### Table of distance to the site's neighbours, maximum gap near the Fermi level and change in volume per atom, point defects in crystals that contain aluminium

Below are distance to the site's neighbours, maximum gap near the Fermi level and change in volume per atom of 11 point defects in crystals that contain aluminium. The values come from PBEsol calculations run in the unnamed code.

| crystal | crystal structure | defect | mean distance to neighbours (Å) | max. gap near the Fermi level (eV) | change in volume (%) |
|---|---|---|---|---|---|
| Al2GaAsP2 | I-4m2 | 25% Pb | 2.7160 | 0.339 | 6.483 |
| Al4In3As7 | R3m | P-doped, cell of 42 atoms | 2.4267 | 0.640 | -0.512 |
| AlAgS2 | P3m1 | Cd-doped, cell of 36 atoms | 2.6144 | 1.240 | 1.831 |
| Al4CdP4Se | R3m | S-doped, cell of 40 atoms | 2.4667 | 1.471 | -0.633 |
| Na2Al3AgO6 | C2/m | Sn-doped, cell of 48 atoms | 2.0808 | 1.833 | 3.797 |
| GaAlN2 | R3m | 8.33% Sn | 2.0833 | 1.886 | 1.688 |
| AlGa3O6 | R3 | 16.7% Ge | 2.0776 | 2.394 | 2.527 |
| Al4CO4 | Cmc2_1 | 3.12% S | 2.2259 | 2.732 | 0.889 |
| YScAlInO6 | R3 | Sn-doped, cell of 40 atoms | 2.0667 | 2.900 | 2.942 |
| LaAlO3 | R-3c | 7.14% P | 1.7283 | 3.626 | -0.804 |
| YAlO3 | R32 | Mg-doped, cell of 40 atoms | 2.1402 | 4.130 | 1.198 |

At the top of the maximum gap near the Fermi level range is Mg-doped YAlO3 with 4.130 eV. At the bottom is Al2GaAsP2 with 25% Pb with 0.339 eV. In most pairs of crystals, the one with the larger distance to the site's neighbours has the smaller maximum gap near the Fermi level. Compare Al4CO4 with 3.12% S and Sn-doped Na2Al3AgO6: distance to the site's neighbours is 2.2259 Å and 2.0808 Å, maximum gap near the Fermi level is 2.732 eV and 1.833 eV. So Al4CO4 with 3.12% S has the larger distance to the site's neighbours but the larger maximum gap near the Fermi level. Comparing Mg-doped YAlO3 with AlGa3O6 with 16.7% Ge gives a further exception. With 2.1402 Å, the distance to the site's neighbours of Mg-doped YAlO3 is larger than the 2.0776 Å of AlGa3O6 with 16.7% Ge, but the maximum gap near the Fermi level of Mg-doped YAlO3 is larger: 4.130 eV versus 2.394 eV. For the 6 crystals that contain oxygen, the mean maximum gap near the Fermi level comes to 2.936 eV. The other crystals give 1.115 eV.